# The change in volume per atom and maximum atomic spin moment of point defects in crystals that contain copper

The table below holds the change in volume per atom and maximum atomic spin moment of 8 point defects in crystals that contain copper, obtained from PBEsol calculations performed in the unnamed code.

```
crystal,crystal structure,defect,change in volume (%),max. spin moment of an atom (μB)
Al6CuRh,P4/mmm,"Fe-doped, cell of 32 atoms",-1.3,1.98
CoCuPt2,Pmmm,6.25% Pd,-0.1,2.01
InCuO2,R-3m,"Zn-doped, cell of 28 atoms",-2.3,0.12
Cu2ZnSnS4,I-42m,"W-doped, cell of 40 atoms",-1.1,0.93
Co2Cu4Pt,R3m,"6.25% Ag, −3.6% biaxial strain in the (0001) plane",1.0,1.67
GaCuSe2,I-42d,"W-doped, cell of 32 atoms",0.4,0.60
Co5Cu,Pmn2_1,5% Fe,0.3,2.48
CuPN2,I-42d,"Ni-doped, cell of 64 atoms",-0.1,0.78
```

Among these crystals, the maximum atomic spin moment of Co5Cu with 5% Fe is largest, at 2.48 μB. That of Zn-doped InCuO2 is smallest, at 0.12 μB. Across these crystals, the change in volume per atom does not follow the maximum atomic spin moment in any evident way. Crystals that contain cobalt, 3 in number, average 2.05 μB in maximum atomic spin moment, while the rest average 0.88 μB.